The table lists 16 crystals of space group P4/mmm. For each, it gives the density, formation energy, mean nearest-neighbour distance and density of states near the Fermi level. All values were calculated with PBE in GPAW.

```
crystal    density (g/cm³)  formation energy (eV/atom)  mean nearest-neighbour distance (Å)  DOS within 0.2 eV of the Fermi level (states/eV per atom)
Ba2HfTaO6              8.4                     -3.0609                                2.243                                                       0.20
Ba2TaPO6               6.9                     -2.3901                                2.175                                                       0.05
TiNbPb2O6              8.3                     -2.1451                                2.157                                                       0.26
HfTi3N4                7.6                     -1.6656                                2.107                                                       0.42
CaMgTi2P4              3.3                     -0.7433                                2.612                                                       0.33
CdPbS2                 6.7                     -0.4666                                2.879                                                       0.14
CoPtSi4                7.0                     -0.4433                                2.369                                                       0.22
GaAuTeSe               8.5                     -0.1815                                2.829                                                       0.39
CdPtS2                 8.5                     -0.1624                                2.621                                                       0.32
Ga2Fe                  7.2                     -0.1034                                2.560                                                       0.71
NbAlC2                 5.6                     -0.0824                                2.192                                                       0.25
TaW2Mo                16.2                     -0.0747                                2.776                                                       0.39
Mn6GaInC2              7.6                     -0.0722                                2.092                                                       0.73
MnFeCo2                8.1                     -0.0478                                2.470                                                       0.58
NiPd                  10.3                      0.0357                                2.632                                                       1.65
Ta2Cu                 13.0                      0.6716                                2.606                                                       0.63
```

There is a trend here. Where the density of states near the Fermi level is higher, the formation energy is mostly higher as well. An exception is HfTi3N4 compared with NbAlC2. Its density of states near the Fermi level is higher: 0.42 states/eV per atom versus 0.25 states/eV per atom. Its formation energy is lower: -1.6656 eV/atom versus -0.0824 eV/atom. A further exception follows. For TiNbPb2O6, the density of states near the Fermi level is 0.26 states/eV per atom. For CdPbS2, it is 0.14 states/eV per atom. So TiNbPb2O6 has the higher density of states near the Fermi level. But the formation energy of TiNbPb2O6 is lower, at -2.1451 eV/atom against -0.4666 eV/atom for CdPbS2. NiPd has the highest density of states near the Fermi level in the table, at 1.65 states/eV per atom. Ba2TaPO6 has the lowest, at 0.05 states/eV per atom. Group the crystals by whether they contain oxygen. The 3 that do average 0.17 states/eV per atom in density of states near the Fermi level. The others average 0.52 states/eV per atom.